The table lists 18 crystals of three elements with their Young's modulus and elastic constant C33. All values were calculated with PBEsol in VASP.

```
crystal            Young's modulus (GPa)  C33 (GPa)
Ta2WN3 (P-62m)                     376.0      653.4
GeSiC2 (P3m1)                      395.8      502.5
Ge2SnN4 (R3m)                      312.4      431.2
Sc3HfB8 (P6/mmm)                   493.2      415.7
Co2NiIr (P4/mmm)                   330.9      348.6
Ta2PtW (P4/mmm)                    233.4      335.5
InAgO2 (P6_3/mmc)                   87.7      316.5
ScCo2Si2 (I4/mmm)                  243.9      300.3
Li2ZrN2 (P-3m1)                    279.6      205.6
CoAg2Sn2 (P-6m2)                   123.3      202.4
Zn3HgS4 (P3m1)                      73.0      141.3
TaNbSe8 (P422)                      91.5      136.5
Li2PtH4 (I4/mmm)                    42.3       69.5
CdPbTe2 (R-3m)                      53.1       68.9
Pb3Te2Se (P-3m1)                    70.3       67.6
Fe2AsI (P-6m2)                      46.9       51.9
InAgI2 (I4/mcm)                     23.8       35.6
RbNbO3 (P4mm)                       78.8       34.9
```

The highest Young's modulus belongs to Sc3HfB8, at 493.2 GPa. The lowest belongs to InAgI2, at 23.8 GPa. In general, a higher elastic constant C33 goes with a higher Young's modulus. An exception to the trend: Li2PtH4 has a higher elastic constant C33 than RbNbO3 (69.5 GPa against 34.9 GPa), but a lower Young's modulus (42.3 GPa against 78.8 GPa).